The table lists the net spin moment per atom, density of states near the Fermi level and work function of 7 films with (001) faces, calculated with PBEsol in Quantum ESPRESSO.

```
crystal,crystal structure,film,net moment per atom (μB),DOS within 0.2 eV of the Fermi level (states/eV per atom),work function (eV)
MnCoSi(001),Pnma,13.6 Å,1.2,0.8,4.323
CoCu(001),P2/m,22.3 Å,0.8,0.9,5.012
Ir2Ru3O10(001),–,"8 Å, Ir at the surface",0.0,0.8,4.848
MnSe2(001),Pa-3,11.6 Å,0.7,0.7,4.780
MnAl12(001),Im-3,3.7 Å,0.2,0.5,4.094
MnFe2(001),Fmmm,11.9 Å,1.8,1.2,5.065
Co2PtRh(001),–,"9 Å, Rh at the surface",1.3,1.1,5.006
```

Crystals with a higher density of states near the Fermi level mostly have a larger net spin moment per atom. The tendency fails for Ir2Ru3O10(001) compared with MnSe2(001): density of states near the Fermi level 0.8 states/eV per atom against 0.7 states/eV per atom, yet net spin moment per atom 0.0 μB against 0.7 μB, so its net spin moment per atom is smaller despite its higher density of states near the Fermi level.